## Calculated ionisation energy and band gap for films that contain indium

We calculated the ionisation energy and band gap of 10 films that contain indium with PBE, using GPAW. The results are shown in the table below.

| crystal | crystal structure | film | ionisation energy (eV) | band gap (eV) |
|---|---|---|---|---|
| In2CdSe4(101) | I-42m | 5.3 Å | 5.8 | 1.3 |
| Al4InAs2P3(010) | Cm | 4.0 Å | 5.7 | 2.0 |
| GaInP2(11-20) | P3m1 | 6.1 Å | 5.5 | 1.2 |
| AlIn4SbP4(010) | Cm | 4.2 Å | 5.4 | 1.7 |
| Al2InP2N(11-20) | P3m1 | 7.5 Å | 5.3 | 1.2 |
| CuInS2(110) | I-42d | 7.9 Å | 5.1 | 0.7 |
| Al2GaIn2As5(010) | Cm | 8.4 Å | 5.1 | 1.2 |
| Ga2InAs3(010) | Imm2 | 12.5 Å | 4.9 | 0.7 |
| AlIn4P5(100) | I-4 | 13.9 Å | 4.4 | 1.0 |
| YInN2(100) | P4/nmm | 6.9 Å | 3.9 | 0.3 |

The crystal with the highest ionisation energy is In2CdSe4(101) (5.8 eV), and the one with the lowest ionisation energy is YInN2(100) (3.9 eV). Comparing any two crystals in the table, the one with the higher ionisation energy will usually have the larger band gap too. This is a general pattern rather than a rule without exceptions. One exception is given by CuInS2(110) and AlIn4P5(100), with values of ionisation energy of 5.1 eV and 4.4 eV and values of band gap of 0.7 eV and 1.0 eV. Here the crystal with the higher ionisation energy, CuInS2(110), has the smaller band gap.